The table below lists the mean nearest-neighbour distance and density of states near the Fermi level of 6 films with (0001) faces, all calculated with PBEsol in the unnamed code.

| crystal | crystal structure | film | mean nearest-neighbour distance (Å) | DOS within 0.2 eV of the Fermi level (states/eV per atom) |
|---|---|---|---|---|
| Pd2Pt7(0001) | P-31m | 20.3 Å | 2.750 | 1.950 |
| Ba5In6Pb9(0001) | – | 14 Å, In at the surface | 3.358 | 0.788 |
| Pt4B(0001) | R-3m | 21.0 Å | 2.270 | 0.712 |
| Ba5Pb9Sb6(0001) | – | 14 Å, Sb at the surface | 3.300 | 0.601 |
| BaPb3(0001) | – | 14 Å, Pb at the surface | 3.367 | 0.454 |
| HfCu2P2(0001) | P-3m1 | 6.1 Å | 2.287 | 0.245 |

The density of states near the Fermi level is highest for Pd2Pt7(0001), at 1.950 states/eV per atom, and lowest for HfCu2P2(0001), at 0.245 states/eV per atom. In this table the mean nearest-neighbour distance and the density of states near the Fermi level show no clear relation to each other.